# Minimum direct gap, density and volume per atom of crystals of 5 elements

Using VASP 6.6.1 at the PBE+D3(BJ) level, the minimum direct gap, density and volume per atom were computed for 9 crystals of 5 elements, and the table below reports them.

| crystal | structure | minimum direct gap (eV) | density (g/cm³) | volume per atom (Å³) |
|---|---|---|---|---|
| Bi2Sb2TeSe3S2 | Pm | 0.221 | 6.6 | 27.27 |
| InBi2SbTe3Se3 | Cm | 0.356 | 7.1 | 29.90 |
| Bi2Sb2TeSe4S | Pm | 0.368 | 6.8 | 27.80 |
| Bi2Sb2Te2SeS3 | Cm | 0.537 | 6.7 | 27.02 |
| Ga6In6TeSe9S2 | P31m | 0.555 | 5.1 | 27.12 |
| AlGaIn2Se3S | P3m1 | 0.638 | 4.7 | 26.03 |
| CuH4C5SN3 | P2_1 | 1.283 | 2.1 | 11.38 |
| Zr2TiSnN4Cl4 | Fmm2 | 1.340 | 4.0 | 18.92 |
| KYTaInO6 | P4mm | 2.701 | 6.4 | 13.54 |

The highest density in this set belongs to InBi2SbTe3Se3 (7.1 g/cm³), and the lowest density belongs to CuH4C5SN3 (2.1 g/cm³). For most pairs of crystals in the table, the one whose density is higher also has the larger volume per atom. The tendency does not hold for KYTaInO6 and AlGaIn2Se3S. Here the crystal with the higher density is KYTaInO6 (6.4 g/cm³ against 4.7 g/cm³), but the volume per atom of KYTaInO6 (13.54 Å³) is smaller than that of AlGaIn2Se3S (26.03 Å³). The mean atomic mass in u, divided by the volume per atom in Å³ and multiplied by 1.6605, gives the density in g/cm³.